# Calculated densities of crystals that contain fluorine

For 13 crystals that contain fluorine, the densities were computed with r2SCAN+rVV10 using the unnamed code, and the results are collected in the following table. Unlike the other columns, the mean atomic mass is obtained directly from the composition.

| crystal | density (g/cm³) | mean atomic mass (u) |
|---|---|---|
| Ta2CuP3F3 (Cm) | 6.495 | 64 |
| ScNbSn2F6 (Amm2) | 5.158 | 49 |
| In2CdF4 (I4/mmm) | 5.427 | 60 |
| NaF (rock salt) | 2.920 | 21 |
| Ba2GeSnF8 (P4mm) | 5.306 | 51 |
| CsLiCoF4 (P4/mmm) | 4.165 | 39 |
| Sr2Ti2Sb2OF2 (I4/mmm) | 5.411 | 63 |
| CsLiCdF4 (P4/mmm) | 4.059 | 47 |
| LuCuCl2F2 (P4mm) | 5.759 | 58 |
| Sr2Ti2Bi2OF2 (I4/mmm) | 6.855 | 83 |
| Ta2PtP3F3 (Cm) | 8.093 | 79 |
| TiCoF6 (P4/mmm) | 3.174 | 28 |
| CrIn2F4 (I4/mmm) | 5.019 | 51 |

- When the crystals are compared in pairs, the one with the higher mean atomic mass usually also has the higher density.
- This does not hold for Sr2Ti2Sb2OF2 compared with LuCuCl2F2. With a higher mean atomic mass, 63 u versus 58 u, Sr2Ti2Sb2OF2 nonetheless has a lower density, 5.411 g/cm³ versus 5.759 g/cm³.
- Heavier atoms are found in Sr2Ti2Sb2OF2 than in LuCuCl2F2, yet Sr2Ti2Sb2OF2 has the lower density. The cause is the volume per atom, which is 19.38 Å³ for Sr2Ti2Sb2OF2 and 16.70 Å³ for LuCuCl2F2.

Whether each of these crystals can be synthesised is not established by such calculations. Some are known only as hypothetical structures.